## Crystals that contain potassium, band gap, formation energy, density and density of states near the Fermi level

For 11 crystals that contain potassium I computed the band gap, formation energy, density and density of states near the Fermi level using PBE as implemented in VASP. The values are collected below.

| crystal | band gap (eV) | formation energy (eV/atom) | density (g/cm³) | DOS within 0.2 eV of the Fermi level (states/eV per atom) |
|---|---|---|---|---|
| KCuPbN2 (P-4m2) | 0.0 | 0.7418 | 5.53 | 0.8 |
| K2OsBrCl5 (I4mm) | 0.0 | −1.1452 | 3.41 | 0.6 |
| KAgF3 (I4/mcm) | 0.0 | −1.8674 | 4.01 | 0.2 |
| K2FeAgH6 (P4/mmm) | 0.0 | 0.0343 | 3.32 | 0.5 |
| KSnAsCl2 (P-6m2) | 0.0 | −0.8381 | 3.02 | 0.9 |
| KLaCr2O6 (P4/mmm) | 0.0 | −2.3061 | 5.49 | 0.5 |
| KYPt2Sb2 (Pmm2) | 0.0 | −0.6625 | 8.62 | 0.3 |
| KTl2Bi (Heusler) | 0.0 | −0.2045 | 7.98 | 0.1 |
| KInPd (half-Heusler) | 0.0 | 0.0129 | 4.95 | 0.5 |
| KGdCr2O6 (P4/mmm) | 0.0 | −2.2557 | 5.91 | 0.4 |
| KLiBr3 (R-3c) | 0.0 | −1.2600 | 3.27 | 1.1 |

In this set the density is lowest for KSnAsCl2 (3.02 g/cm³) and highest for KYPt2Sb2 (8.62 g/cm³). As a rule, a higher density goes with a lower density of states near the Fermi level in this table. Compare KCuPbN2 with KAgF3: the first has the higher density (5.53 g/cm³ against 4.01 g/cm³) and still the higher density of states near the Fermi level (0.8 states/eV per atom against 0.2 states/eV per atom). K2FeAgH6 and KLiBr3 have nearly the same density (3.32 g/cm³ and 3.27 g/cm³), but clearly different values of density of states near the Fermi level: 0.5 states/eV per atom and 1.1 states/eV per atom.

Volumes from PBE are usually a little larger than measured, so the densities are a little too low. I cannot tell from these calculations whether every one of these crystals can be made. Some are known only on paper.